Crystals that contain phosphorus: elastic constant C33, Debye temperature, elastic constant C44 and effective hole mass

Here you will find 18 crystals that contain phosphorus, each with its elastic constant C33, Debye temperature, elastic constant C44 and effective hole mass as calculated in VASP at the PBEsol level.

```
crystal      structure  C33 (GPa)  elastic Debye temperature (K)  C44 (GPa)  hole mass (mₑ)
BaNaP            P-62m      75.44                          272.8         28             0.3
ScCdPS             R3m      94.51                          206.7          9             1.7
NaCaP            P-62m      99.60                          440.7         35             0.4
Al4GaAs3P2       I-4m2     116.41                          412.5         55             0.2
Al3InP4          P-4m2     116.79                          438.6         54             0.3
Al2AsP           I-42d     117.50                          442.8         55             0.3
Ga2AsP           P-4m2     121.08                          377.9         61             0.1
AlGa2AsP2        I-4m2     122.43                          412.1         60             0.2
Al2In3As3P2        R3m     125.67                          306.0         29             0.1
AlGa4P5          I-4m2     133.70                          447.2         66             0.2
GaIn2P3           P3m1     141.10                          326.0         32             0.1
Ga5As4P            R3m     149.82                          349.6         40             0.1
AlGa2P2N         I-4m2     154.18                          486.7         68             0.3
Ga2AsP             R3m     159.14                          377.9         42             0.1
Al2BAs2P         I-4m2     167.42                          479.4         64             0.3
AlGa3P4            R3m     173.42                          451.9         45             0.2
GaP               R-3m     188.76                          432.2         46             0.2
ScZn2PN4           I-4     271.00                          567.8         85             1.4
```

Of all the crystals listed, ScZn2PN4 comes out with the highest Debye temperature (567.8 K), while ScCdPS has the lowest (206.7 K). Crystals with a higher Debye temperature mostly have a higher elastic constant C44 as well. AlGa3P4 does not fit this tendency. Its Debye temperature is higher than that of Ga2AsP (P-4m2) (451.9 K against 377.9 K), yet its elastic constant C44 is lower (45 GPa against 61 GPa). Take NaCaP and AlGa4P5: their Debye temperature hardly differs (440.7 K versus 447.2 K), yet their elastic constant C44 is 35 GPa and 66 GPa.